Below are the density and band gap of 12 crystals that contain lead. They were calculated with the unnamed plane-wave code, using r2SCAN.

| crystal | structure | density (g/cm³) | band gap (eV) |
|---|---|---|---|
| Ba2NbPbO6 | Amm2 | 6.838 | 0.0 |
| Ge15Pb | P3m1 | 5.639 | 0.0 |
| Sr2NbPbO6 | I4/m | 6.529 | 0.0 |
| Na9Pb4 | Cmcm | 4.532 | 0.0 |
| BePbAsP | R3m | 5.959 | 0.0 |
| Si7Pb | R3m | 3.781 | 0.0 |
| PbS2 | Fd-3m | 5.685 | 0.6 |
| GePb4Te5 | R-3m | 7.708 | 0.9 |
| SiSn2PbO8 | P2 | 7.461 | 1.5 |
| ZrHfTi2Pb4O12 | I4mm | 8.474 | 2.1 |
| Pb5Br8Cl2 | P4/n | 6.311 | 3.0 |
| CaHf2PbO6 | Imm2 | 8.685 | 3.8 |

- At 8.685 g/cm³, CaHf2PbO6 showed the highest density of the table. Si7Pb showed the lowest density, at 3.781 g/cm³.
- As a tendency, the band gap was larger for crystals with a higher density.
- One exception was Ba2NbPbO6: its density was higher than that of PbS2 (6.838 g/cm³ against 5.685 g/cm³), yet its band gap was smaller (0.0 eV against 0.6 eV).
- GePb4Te5 also departed from the tendency when compared with Pb5Br8Cl2. Its density was higher (7.708 g/cm³ against 6.311 g/cm³), but its band gap was smaller (0.9 eV against 3.0 eV).